## Table of point defects in crystals that contain silicon: density of states near the Fermi level, change in volume per atom and distance to the site's neighbours

This table covers 8 point defects in crystals that contain silicon. For each, the density of states near the Fermi level, change in volume per atom and distance to the site's neighbours were computed with PBEsol. VASP was used.

| crystal | crystal structure | defect | DOS within 0.4 eV of the Fermi level (states/eV per atom) | change in volume (%) | mean distance to neighbours (Å) |
|---|---|---|---|---|---|
| CsFe2SiAs | I4mm | K-doped, cell of 25 atoms | 0.8 | −1.5 | 3.567 |
| NiSi | P2_13 | 12.5% Ge | 0.4 | 1.7 | 2.456 |
| SiGeSn2 | P3m1 | 25% Bi | 0.4 | 4.0 | 2.936 |
| PtSi | Pnma | 25% Ag | 0.3 | 2.9 | 2.722 |
| Si3Ge2C | P3m1 | 25% P | 0.3 | −3.6 | 2.280 |
| Mg2ZnSi2GeP6 | Cm | 16.7% S | 0.2 | 0.1 | 2.380 |
| Si4C | I-4m2 | 6.25% Sb | 0.2 | 3.1 | 2.496 |
| Si2GeC | Cm | 16.7% Ga | 0.1 | 1.2 | 2.010 |

Crystals with a higher density of states near the Fermi level mostly have a larger distance to the site's neighbours as well. This is a tendency, not a strict rule. Against this tendency, the distance to the site's neighbours of NiSi with 12.5% Ge (2.456 Å) is smaller than that of PtSi with 25% Ag (2.722 Å), although NiSi with 12.5% Ge has a higher density of states near the Fermi level (0.4 states/eV per atom against 0.3 states/eV per atom). A mean density of states near the Fermi level of 0.2 states/eV per atom is obtained for the 3 crystals that contain carbon. The remaining crystals give 0.4 states/eV per atom. At the top of the range in density of states near the Fermi level stands K-doped CsFe2SiAs, with 0.8 states/eV per atom. At the bottom stands Si2GeC with 16.7% Ga, with 0.1 states/eV per atom.